**Crystals of space group I-42d that contain nitrogen: density, band gap and volume per atom**

Below are density, band gap and volume per atom for 13 crystals of space group I-42d that contain nitrogen. These are calculated values, obtained with LDA in CP2K.

```
crystal  density (g/cm³)  band gap (eV)  volume per atom (Å³)
CuPN2                5.5           1.87                   9.3
InBN2                6.8           2.01                   9.4
Si2GeN4              4.4           3.51                   9.9
MgSiN2               3.2           3.51                  10.4
AgPN2                6.5           2.13                  10.7
MgGeN2               4.5           2.99                  11.5
SiGeN2               4.6           0.00                  11.7
InAlN2               5.7           1.57                  12.4
ZnCN2                3.5           3.60                  12.5
GeSn2N4              6.7           0.97                  13.0
GaInN2               6.7           0.52                  13.1
MgCN2                2.0           3.97                  13.2
ScInN2               5.4           1.96                  14.5
```

Crystals with a higher density mostly have a smaller band gap. InBN2 and SiGeN2 go against this tendency. InBN2 has the higher density of the two (6.8 g/cm³ against 4.6 g/cm³). Yet its band gap is larger: 2.01 eV against 0.00 eV. For InBN2 the density is 6.8 g/cm³, the highest value here. For MgCN2 it is 2.0 g/cm³, the lowest value. Averaged over the 3 crystals that contain magnesium, the density is 3.2 g/cm³. Over the remaining crystals it is 5.6 g/cm³.